### Computed band gap and Young's modulus of crystals that contain oxygen

The following table summarizes calculated band gap and Young's modulus for 8 crystals that contain oxygen. The calculations employed PBE+D3(BJ) as implemented in Quantum ESPRESSO.

| crystal | structure | band gap (eV) | Young's modulus (GPa) |
|---|---|---|---|
| AlGaO3 | R3m | 1.97 | 121.84 |
| AlHO2 | Pnnm | 6.08 | 382.72 |
| MgO | P6_3/mmc | 3.43 | 160.69 |
| Ge2CO2 | I-4m2 | 1.47 | 120.62 |
| AlHO2 | Pnma | 5.86 | 282.64 |
| AlIO | Pmmn | 2.15 | 76.59 |
| MgZnH4O4 | C2/m | 3.04 | 94.24 |
| CdO | P4_2/mnm | 0.00 | 33.97 |

The band gap generally follows the Young's modulus, being larger in crystals whose Young's modulus is higher. A counterexample is given by AlGaO3 and MgZnH4O4. With a Young's modulus of 121.84 GPa, AlGaO3 exceeds MgZnH4O4 (94.24 GPa) in this respect, but its band gap, 1.97 eV, is smaller than the 3.04 eV found for MgZnH4O4. The Young's modulus ranges from 33.97 GPa for CdO to 382.72 GPa for AlHO2 (Pnnm).